Below are calculated values of the effective hole mass, effective electron mass and band gap for 10 crystals of space group P3m1, obtained with r2SCAN in VASP. Each structure was first relaxed with PBE, and these calculations started from the result. The mean atomic mass listed in the table is taken from the formula rather than from the calculations.

\begin{tabular}{lrrrr}
\hline
crystal & hole mass (mₑ) & electron mass (mₑ) & band gap (eV) & mean atomic mass (u) \\
\hline
Cd5HgTe6 & 0.2 & 0.06 & 0.595 & 127 \\
Na3Li3Bi2 & 0.2 & 0.08 & 0.617 & 63 \\
Al2SbAs & 0.3 & 0.12 & 0.688 & 63 \\
AlInP2 & 0.3 & 0.38 & 1.450 & 51 \\
GaInBN3 & 0.5 & 0.18 & 1.041 & 40 \\
Si4SnC5 & 0.6 & 0.33 & 1.157 & 29 \\
Al3In2BN6 & 0.7 & 0.25 & 0.483 & 34 \\
Al2InBN4 & 0.7 & 0.31 & 1.508 & 29 \\
MgZn2SnO4 & 1.0 & 0.49 & 0.405 & 42 \\
Y2Al3BN6 & 1.0 & 0.25 & 1.433 & 29 \\
\hline
\end{tabular}

There is a general tendency for the effective hole mass to be larger where the effective electron mass is larger. A counterexample is AlInP2, whose effective electron mass (0.38 mₑ) is larger than that of Al3In2BN6 (0.25 mₑ) but whose effective hole mass (0.3 mₑ) is smaller than the value for Al3In2BN6 (0.7 mₑ). Of all the crystals listed, MgZn2SnO4 has the largest effective electron mass (0.49 mₑ) and Cd5HgTe6 the smallest (0.06 mₑ).